Below are the c-axis product of resistivity and mean free path, c-axis Drude plasma energy and volume per atom of 10 crystals of two elements, as calculated using r2SCAN in the unnamed plane-wave code.

| crystal | structure | c-axis product of resistivity and mean free path (×10⁻¹⁶ Ω m²) | c-axis Drude plasma energy (eV) | volume per atom (Å³) |
|---|---|---|---|---|
| Pt2Sn | I4/mmm | 7.815 | 8.6 | 19.27 |
| NbAu3 | P4/mmm | 17.453 | 4.5 | 17.47 |
| TaAu2 | I4/mmm | 12.837 | 4.4 | 17.29 |
| AuPt2 | I4/mmm | 7.787 | 5.6 | 16.00 |
| NbRu2 | I4/mmm | 16.767 | 3.7 | 15.14 |
| PtRu2 | P-62m | 4.776 | 5.9 | 14.08 |
| TaNi2 | I4/mmm | 16.390 | 3.9 | 12.90 |
| Cu2Ru | I4/mmm | 18.064 | 4.0 | 12.28 |
| Li2F | CdI2 type | 292.580 | 1.2 | 11.85 |
| TiO | P-62m | 58.154 | 1.9 | 10.26 |

At the top of the range for volume per atom is Pt2Sn, with 19.27 Å³. At the bottom is TiO, with 10.26 Å³. A higher c-axis Drude plasma energy tends to go with a larger volume per atom, although not in every case. This does not hold for every pair. PtRu2 has the higher c-axis Drude plasma energy (5.9 eV against 4.4 eV for TaAu2), yet its volume per atom is smaller: 14.08 Å³ against 17.29 Å³.